# Crystals that contain oxygen: Poisson's ratio, elastic constant C44, elastic constant C12 and formation energy

This table holds calculated values of the Poisson's ratio, elastic constant C44, elastic constant C12 and formation energy for 8 crystals that contain oxygen, obtained with PBEsol in VASP.

```
crystal    structure  Poisson's ratio  C44 (GPa)  C12 (GPa)  formation energy (eV/atom)
ScNO4       I4_1/amd           0.2951       72.2      36.79                      -1.492
K2SrSb2O7     I4/mmm           0.2576       32.2      43.47                      -1.924
ZnCdO2           R3m           0.4042       17.6      89.90                      -1.201
CaZn3O4         P3m1           0.4240        6.6      97.29                      -1.777
K2TaPO6        Fm-3m           0.2140      161.2     121.75                      -2.280
LaScAl2O6      Fm-3m           0.2287      147.8     125.33                      -3.196
LaYAl2O6       Fm-3m           0.2230      156.8     127.45                      -3.388
ScAlO3           R3c           0.2693      104.1     178.14                      -3.359
```

The formation energy ranges from -3.388 eV/atom for LaYAl2O6 to -1.201 eV/atom for ZnCdO2. Where the elastic constant C12 is higher, the formation energy is mostly lower. ZnCdO2 and ScNO4 go against this tendency: ZnCdO2 has the higher elastic constant C12 (89.90 GPa against 36.79 GPa), yet its formation energy is higher (-1.201 eV/atom against -1.492 eV/atom).